**Calculated bulk modulus, transverse speed of sound and maximum zone-centre phonon frequency without LO shift for crystals of space group Pmm2**

We calculate the bulk modulus, transverse speed of sound and maximum zone-centre phonon frequency without LO shift of 15 crystals of space group Pmm2 with MACE-MPA-0 in MACE and collect the values in the table below.

| crystal | bulk modulus (GPa) | transverse speed of sound (km/s) | max. phonon at Γ, no LO shift (cm⁻¹) |
|---|---|---|---|
| Mg2CdPb | 35.8 | 1.1 | 180.99 |
| GaTlSeO | 44.8 | 1.2 | 490.36 |
| AlAg6Pb | 66.5 | 1.3 | 184.49 |
| AlAg6Sb | 74.2 | 1.4 | 188.22 |
| Al2GaBSb4 | 57.5 | 2.2 | 388.10 |
| NiCu2Ir | 172.2 | 2.3 | 218.77 |
| TiFeCoNi | 169.1 | 2.7 | 265.98 |
| TaAlCo5Ru | 198.5 | 2.7 | 312.45 |
| Pt2WMo | 310.6 | 2.7 | 178.70 |
| FeNi6Pt | 206.2 | 2.8 | 262.90 |
| ScTaAlGa | 121.1 | 2.9 | 272.56 |
| Ca2ScTaO6 | 102.7 | 3.1 | 793.52 |
| ZrHf2NbN4 | 268.7 | 3.2 | 488.76 |
| Ti2TaCo8Ni | 206.3 | 3.2 | 279.71 |
| NbMoN2 | 392.9 | 4.2 | 554.27 |

Of all entries, NbMoN2 reaches the highest bulk modulus (392.9 GPa), while Mg2CdPb stays at the lowest (35.8 GPa). The table shows a tendency for the bulk modulus to increase with the transverse speed of sound. Ca2ScTaO6 breaks the pattern relative to TaAlCo5Ru. Its transverse speed of sound is higher (3.1 km/s against 2.7 km/s), and still its bulk modulus is lower (102.7 GPa against 198.5 GPa). The mean bulk modulus is 74.5 GPa for the 3 crystals that contain gallium and 183.6 GPa for all others.